## Density of states near the Fermi level, work function, mean nearest-neighbour distance and surface energy for films with (110) faces: calculated values

The table below lists density of states near the Fermi level, work function, mean nearest-neighbour distance and surface energy for 10 films with (110) faces, all calculated with PBEsol in VASP 6.6.1.

\begin{tabular}{lrrrrrr}
\hline
crystal & crystal structure & film & DOS within 0.2 eV of the Fermi level (states/eV per atom) & work function (eV) & mean nearest-neighbour distance (Å) & surface energy (J/m²) \\
\hline
MgAg(110) & CsCl type & 9.3 Å & 0.32 & 4.03 & 2.8177 & 0.96 \\
NiIrSi2(110) & Pmm2 & 8.9 Å & 0.32 & 5.02 & 2.3273 & 1.33 \\
Al5NiAg2(110) & Pmm2 & 4.7 Å & 0.35 & 4.47 & 2.5672 & 0.82 \\
AlSb(110) & Cmcm & 8.4 Å & 0.38 & 4.86 & 2.7400 & 0.49 \\
Zr2HfN3(110) & I4/mmm & 9.1 Å & 0.38 & 2.20 & 2.1930 & 1.68 \\
TiAlNiRu(110) & P4mm & 6.4 Å & 0.48 & 4.65 & 2.4914 & 2.14 \\
MgZrInRu(110) & P4mm & 11.6 Å & 0.71 & 4.14 & 2.7434 & 1.51 \\
ZrHfZn(110) & I4mm & 11.4 Å & 0.99 & 4.24 & 2.8190 & 1.86 \\
BeCo(110) & CsCl type & 14.5 Å & 1.00 & 5.07 & 2.2074 & 3.08 \\
Ni3Pd(110) & Pmmm & 8.3 Å & 1.74 & 5.19 & 2.4409 & 1.98 \\
\hline
\end{tabular}

Looking at the surface energy, BeCo(110) sits at the top with 3.08 J/m², while AlSb(110) is at the bottom with 0.49 J/m². On the whole, the surface energy follows the density of states near the Fermi level: a crystal with a higher density of states near the Fermi level usually has a higher surface energy.

The tendency does not hold for AlSb(110) compared with NiIrSi2(110). Although the density of states near the Fermi level of AlSb(110) is higher, at 0.38 states/eV per atom against 0.32 states/eV per atom, its surface energy of 0.49 J/m² is lower than the 1.33 J/m² of NiIrSi2(110). With densities of states near the Fermi level of 0.99 states/eV per atom and 1.00 states/eV per atom, ZrHfZn(110) and BeCo(110) are almost alike in this respect, yet their surface energies differ clearly (1.86 J/m² and 3.08 J/m²).